# On the mean nearest-neighbour distance and formation energy of crystals of space group R3m

The following table holds calculated mean nearest-neighbour distance and formation energy for 8 crystals of space group R3m. The calculations used r2SCAN and were run in VASP 6.6.1. Unlike the other columns, the mean atomic mass is taken from the formula, not from the calculations.

| crystal | mean nearest-neighbour distance (Å) | mean atomic mass (u) | formation energy (eV/atom) |
|---|---|---|---|
| BiSb | 3.002 | 165.37 | −0.013 |
| InAuTe2 | 2.749 | 141.75 | −0.275 |
| In5Sb3As2 | 2.732 | 108.92 | −0.276 |
| In2NiCu2Ag3 | 2.629 | 92.38 | 0.034 |
| Cd2AsCl | 2.611 | 83.80 | −0.498 |
| ZrHfSiC | 2.418 | 77.45 | −0.812 |
| ScGe3H3S6 | 1.811 | 35.25 | −0.275 |
| Al5AsP3N | 2.232 | 31.68 | −0.668 |

The mean nearest-neighbour distance ranges from 1.811 Å for ScGe3H3S6 to 3.002 Å for BiSb. As a tendency, the mean atomic mass is higher in those crystals whose mean nearest-neighbour distance is larger. The tendency does not hold for Al5AsP3N and ScGe3H3S6. Although Al5AsP3N has a larger mean nearest-neighbour distance (2.232 Å, compared with 1.811 Å), its mean atomic mass is lower: 31.68 u against 35.25 u.